Point defects in crystals that contain arsenic, with defect formation energy and outward shift of the neighbours

Here are 7 point defects in crystals that contain arsenic. The defect formation energy and outward shift of the neighbours in each row come from MACE-MPA-0 calculations run in MACE.

```
crystal       crystal structure                                                defect  defect formation energy (eV)  mean outward shift of neighbours (Å)
Al5InAs5P                    Cm            As vacancy (site 1 of 5), cell of 35 atoms                          2.79                                -0.341
NiIrAs                   P4/nmm                   Ir-on-As antisite, cell of 24 atoms                          1.68                                 0.060
Al2Ga2Sb2AsP                 Pm            Sb vacancy (site 2 of 2), cell of 31 atoms                          1.82                                -0.322
Ga4As3P                    Amm2           Ga vacancy (next to 4 As), cell of 31 atoms                          2.40                                -0.298
AlGaInAs3                  P3m1  As vacancy (next to 3 Al and 1 In), cell of 23 atoms                          2.75                                -0.335
AlIn3AsP3                   R3m                           P vacancy, cell of 31 atoms                          2.25                                -0.282
Al2SbAs                      Cm     Sb-on-Al antisite (site 2 of 6), cell of 24 atoms                          1.29                                 0.189
```

Crystals with a higher defect formation energy mostly have a smaller outward shift of the neighbours. Compare the Ga vacancy in Ga4As3P and the Sb vacancy in Al2Ga2Sb2AsP. The defect formation energy of the Ga vacancy in Ga4As3P is higher, 2.40 eV against 1.82 eV, but its outward shift of the neighbours is larger: -0.298 Å against -0.322 Å. Split the table: 4 crystals contain phosphorus. Their mean outward shift of the neighbours is -0.311 Å, against -0.029 Å for the rest. Neutral defects only, with atoms exchanged with the pure elements.